**Crystals of space group P4/mmm, calculated volume per atom, elastic constant C13 and elastic constant C44**

The following table contains calculated values of the volume per atom, elastic constant C13 and elastic constant C44 for 11 crystals of space group P4/mmm. The calculations were carried out in SevenNet with SevenNet-l3i5.

\begin{tabular}{lrrr}
\hline
crystal & volume per atom (Å³) & C13 (GPa) & C44 (GPa) \\
\hline
TiRuCN & 10.1 & 170.75 & 49 \\
Sr2Fe2O5 & 13.3 & 69.33 & 38 \\
Sr3ZnFe2O6 & 14.3 & 33.59 & 33 \\
TaNbO4F2 & 15.7 & 29.07 & 31 \\
Ti2AlRu & 15.2 & 141.96 & 28 \\
YCd4PO4 & 16.9 & 58.67 & 20 \\
Mg2SnPCl3 & 22.8 & 34.80 & 19 \\
Mg4GeSn & 24.2 & 37.14 & 17 \\
LiNb4O5F & 13.3 & 70.17 & 14 \\
Sr2SbCl & 34.7 & 8.99 & 4 \\
Ba2CdHgO4 & 21.5 & 18.51 & 4 \\
\hline
\end{tabular}

As a rule, the crystals with the larger volume per atom are those with the lower elastic constant C44. An exception is found in TaNbO4F2 and LiNb4O5F: TaNbO4F2 has the larger volume per atom of the two (15.7 Å³ against 13.3 Å³), yet its elastic constant C44 is higher than that of LiNb4O5F (31 GPa against 14 GPa).